Maximum atomic spin moment and work function for a set of films that contain antimony

Below are the maximum atomic spin moment and work function for 13 films that contain antimony, calculated with PBE as implemented in GPAW 26.7.0.

| crystal | crystal structure | film | max. spin moment of an atom (μB) | work function (eV) |
|---|---|---|---|---|
| MnPtSb(110) | half-Heusler | 4.4 Å | 3.891 | 4.4 |
| MnNiSb(110) | half-Heusler | 8.3 Å | 3.742 | 4.4 |
| Mn2BiSb(11-20) | P-6m2 | 8.4 Å | 3.538 | 4.2 |
| MnSb(10-10) | NiAs type | 10.6 Å | 3.324 | 4.6 |
| Cr2SbAs(11-20) | P-6m2 | 3.8 Å | 2.922 | 5.0 |
| CrSb(10-10) | NiAs type | 10.4 Å | 2.911 | 4.8 |
| Fe2CuAuSb2(001) | – | 8 Å, Sb at the surface | 2.701 | 4.1 |
| TiFeSb4(100) | I422 | 13.3 Å | 2.408 | 4.6 |
| FeSb2(010) | – | 10 Å, Sb at the surface | 1.978 | 4.7 |
| Cr3SbP2(001) | – | 9 Å, Sb at the surface | 1.881 | 4.6 |
| Fe3Sb4As2(010) | – | 10 Å, As at the surface | 1.843 | 4.8 |
| Fe2SnSb3(010) | – | 13 Å, Sn at the surface | 1.621 | 4.0 |
| TaCoSb(110) | half-Heusler | 4.2 Å | 0.391 | 4.4 |

Looking at the work function, the extremes are Cr2SbAs(11-20) at 5.0 eV and Fe2SnSb3(010) at 4.0 eV. In this table the maximum atomic spin moment and the work function show no clear relation to each other.